Maximum shift of a host atom and defect formation energy of copper interstitials in crystals that contain sulfur

The following table holds 8 copper interstitials in crystals that contain sulfur. For each of them the maximum shift of a host atom and defect formation energy were calculated with PET-MAD-S 1.6, and the program used was UPET 0.3.1.

```json
[
  {"crystal": "YTlS2", "crystal structure": "R-3m", "defect": "Cu interstitial, cell of 29 atoms", "max. shift of a host atom (Å)": 0.6, "defect formation energy (eV)": 1.046},
  {"crystal": "InBiS3", "crystal structure": "P2_1/m", "defect": "Cu interstitial, cell of 31 atoms", "max. shift of a host atom (Å)": 0.4, "defect formation energy (eV)": 0.072},
  {"crystal": "In2S3", "crystal structure": "R-3c", "defect": "Cu interstitial, cell of 31 atoms", "max. shift of a host atom (Å)": 0.3, "defect formation energy (eV)": 0.714},
  {"crystal": "Mg5TeS4", "crystal structure": "R-3m", "defect": "Cu interstitial, cell of 31 atoms", "max. shift of a host atom (Å)": 0.2, "defect formation energy (eV)": 1.467},
  {"crystal": "Cd4SeS3", "crystal structure": "P3m1", "defect": "Cu interstitial, cell of 33 atoms", "max. shift of a host atom (Å)": 0.1, "defect formation energy (eV)": 1.110},
  {"crystal": "CuAsS", "crystal structure": "Pnma", "defect": "Cu interstitial, cell of 25 atoms", "max. shift of a host atom (Å)": 0.1, "defect formation energy (eV)": 1.420},
  {"crystal": "Zn2CdSeS2", "crystal structure": "I-4m2", "defect": "Cu interstitial, cell of 31 atoms", "max. shift of a host atom (Å)": 0.1, "defect formation energy (eV)": 1.506},
  {"crystal": "MgZn2S3", "crystal structure": "I-4m2", "defect": "Cu interstitial, cell of 31 atoms", "max. shift of a host atom (Å)": 0.1, "defect formation energy (eV)": 1.785}
]
```

- Of all the crystals in the table, the Cu interstitial in MgZn2S3 has the highest defect formation energy, 1.785 eV, and the Cu interstitial in InBiS3 the lowest, 0.072 eV.
- As a rule of thumb, a larger maximum shift of a host atom goes with a lower defect formation energy in this table, with some exceptions.
- The Cu interstitial in Mg5TeS4 and the Cu interstitial in Cd4SeS3 go against the tendency. Although the maximum shift of a host atom of the Cu interstitial in Mg5TeS4 is larger (0.2 Å versus 0.1 Å), its defect formation energy is higher than that of the Cu interstitial in Cd4SeS3 (1.467 eV versus 1.110 eV).